### Band gap and formation energy for crystals that contain boron

This table gives the band gap and formation energy of 15 crystals that contain boron. Every value was computed with HSE06 using the unnamed code.

```json
[
  {"crystal": "Hf5NbB4 (P4/m)", "band gap (eV)": 0.00, "formation energy (eV/atom)": -0.5056},
  {"crystal": "NiPdB (P4/nbm)", "band gap (eV)": 0.00, "formation energy (eV/atom)": -0.1486},
  {"crystal": "Ni2B (I4/mcm)", "band gap (eV)": 0.00, "formation energy (eV/atom)": -0.2134},
  {"crystal": "AgBS2 (I-42d)", "band gap (eV)": 3.01, "formation energy (eV/atom)": -0.3245},
  {"crystal": "Pt2B (Pnnm)", "band gap (eV)": 0.00, "formation energy (eV/atom)": -0.3726},
  {"crystal": "LiBS2 (I-42d)", "band gap (eV)": 3.36, "formation energy (eV/atom)": -0.8925},
  {"crystal": "BaCaRuBO6 (F-43m)", "band gap (eV)": 1.45, "formation energy (eV/atom)": -1.6372},
  {"crystal": "B2AsP (Cm)", "band gap (eV)": 1.72, "formation energy (eV/atom)": -0.2802},
  {"crystal": "Hf3B2 (P4/mbm)", "band gap (eV)": 0.00, "formation energy (eV/atom)": -0.4424},
  {"crystal": "Pd2B (I4/mcm)", "band gap (eV)": 0.00, "formation energy (eV/atom)": -0.1753},
  {"crystal": "Rh2B (Pnnm)", "band gap (eV)": 0.00, "formation energy (eV/atom)": -0.3896},
  {"crystal": "Al2B4Sb2As3P (Cm)", "band gap (eV)": 1.13, "formation energy (eV/atom)": -0.0111},
  {"crystal": "VWB4 (Pmmm)", "band gap (eV)": 0.00, "formation energy (eV/atom)": -0.4287},
  {"crystal": "B4As3P (Cm)", "band gap (eV)": 1.71, "formation energy (eV/atom)": -0.1913},
  {"crystal": "GaAg2BSe2S2 (C2)", "band gap (eV)": 2.31, "formation energy (eV/atom)": -0.4230}
]
```

Sorted by band gap, the crystals fall in no recognizable order of formation energy. Values of formation energy range from -1.6372 eV/atom for BaCaRuBO6 up to -0.0111 eV/atom for Al2B4Sb2As3P.